**Band gap and maximum zone-centre phonon frequency without LO shift for a set of crystals that contain nitrogen**

The following values of band gap and maximum zone-centre phonon frequency without LO shift were computed for 6 crystals that contain nitrogen. All calculations were performed with r2SCAN in VASP 6.6.1.

| crystal | structure | band gap (eV) | max. phonon at Γ, no LO shift (cm⁻¹) |
|---|---|---|---|
| Th2BiN2 | I4/mmm | 0.000 | 551 |
| Hf2N | rutile | 0.000 | 565 |
| Ni4N | Pm-3m | 0.000 | 577 |
| AlN | zinc blende | 3.936 | 671 |
| GaAlN2 | P4/mmm | 1.707 | 675 |
| Sc3GaN4 | P-6m2 | 1.737 | 676 |

The crystals AlN and GaAlN2 have nearly the same maximum zone-centre phonon frequency without LO shift (671 cm⁻¹ and 675 cm⁻¹), yet their values of band gap differ clearly: 3.936 eV against 1.707 eV. On the whole, a higher maximum zone-centre phonon frequency without LO shift is accompanied by a larger band gap, though some exceptions occur. Exceptions do occur. For GaAlN2, a maximum zone-centre phonon frequency without LO shift of 675 cm⁻¹ is found together with a band gap of 1.707 eV, and for AlN, a maximum zone-centre phonon frequency without LO shift of 671 cm⁻¹ together with a band gap of 3.936 eV. Thus GaAlN2 has the higher maximum zone-centre phonon frequency without LO shift, but its band gap is smaller.